## Distance to the site's neighbours and change in volume per atom across point defects in crystals that contain nickel

Distance to the site's neighbours and change in volume per atom, calculated with MACE-MPA-0 in MACE 0.3.16, for 14 point defects in crystals that contain nickel. Values are below.

| crystal | crystal structure | defect | mean distance to neighbours (Å) | change in volume (%) |
|---|---|---|---|---|
| Al6Ni3PtRu2 | P4/mmm | 16.7% Ge | 2.84 | 1.5 |
| Al4NiCuW2 | P4/mmm | 25% Nb | 2.76 | 2.1 |
| Al4NiPt3 | R3 | Zn-doped, cell of 32 atoms | 2.70 | 0.9 |
| Al5Ni3 | C2/m | 8.33% Fe | 2.65 | 0.2 |
| Mn3Ni3AsP2 | P-6 | 16.7% Bi | 2.65 | 6.4 |
| Ni2Pd | Immm | 5.56% Pt | 2.65 | 1.6 |
| Fe6NiPt | Fm-3m | Cu-doped, cell of 32 atoms | 2.62 | 0.3 |
| Al2NiCu | P2/m | Si-doped, cell of 32 atoms | 2.62 | -0.5 |
| Fe3Ni4Pd3Pt2 | P2/m | Co-doped, cell of 24 atoms | 2.61 | -1.6 |
| Al3CoNiRu | P3m1 | 16.7% Pd | 2.58 | 0.3 |
| MnFeNi6 | Fm-3m | Pd-doped, cell of 32 atoms | 2.57 | 1.5 |
| Fe3Co2Ni7 | Pmm2 | 7.14% Pt | 2.57 | 2.2 |
| Ni | fcc | Co-doped, cell of 27 atoms | 2.48 | 0.1 |
| Fe2CoNiB4 | Pm | Mo-doped, cell of 32 atoms | 2.24 | 2.7 |

The change in volume per atom of Mn3Ni3AsP2 with 16.7% Bi is the largest here, 6.4 %. That of Co-doped Fe3Ni4Pd3Pt2 is the smallest, -1.6 %. Change in volume per atom and distance to the site's neighbours do not follow each other here in any clear way.